The table lists the mean nearest-neighbour distance and surface energy of 11 films that contain potassium, calculated with PET-OMAD-S in UPET.

| crystal | crystal structure | film | mean nearest-neighbour distance (Å) | surface energy (J/m²) |
|---|---|---|---|---|
| K4NaCl5(010) | Immm | 12.3 Å | 3.0009 | 0.1 |
| KHgS(001) | C2/m | 14.2 Å | 2.8083 | 0.2 |
| KHg2(110) | Imma | 4.3 Å | 3.1288 | 0.3 |
| KCl(110) | CsCl type | 10.6 Å | 3.1960 | 0.2 |
| KInS2(110) | I-42d | 10.1 Å | 2.5798 | 0.4 |
| KSn2AsBr2(11-20) | P-6m2 | 8.3 Å | 2.9375 | 0.3 |
| KLiZnS2(100) | I-4m2 | 3.9 Å | 2.4120 | 0.4 |
| K5Ca2Bi3(100) | I4/mmm | 11.3 Å | 3.3848 | 0.3 |
| KAgSb2S4(100) | C2 | 17.1 Å | 2.5153 | 0.1 |
| KBiS2(11-20) | R-3m | 4.2 Å | 2.6669 | 0.3 |
| KGa2In2(100) | I4/mmm | 6.9 Å | 2.8544 | 0.5 |

Knowing the surface energy tells us little about the mean nearest-neighbour distance here. Of all entries, K5Ca2Bi3(100) reaches the largest mean nearest-neighbour distance (3.3848 Å), while KLiZnS2(100) stays at the smallest (2.4120 Å).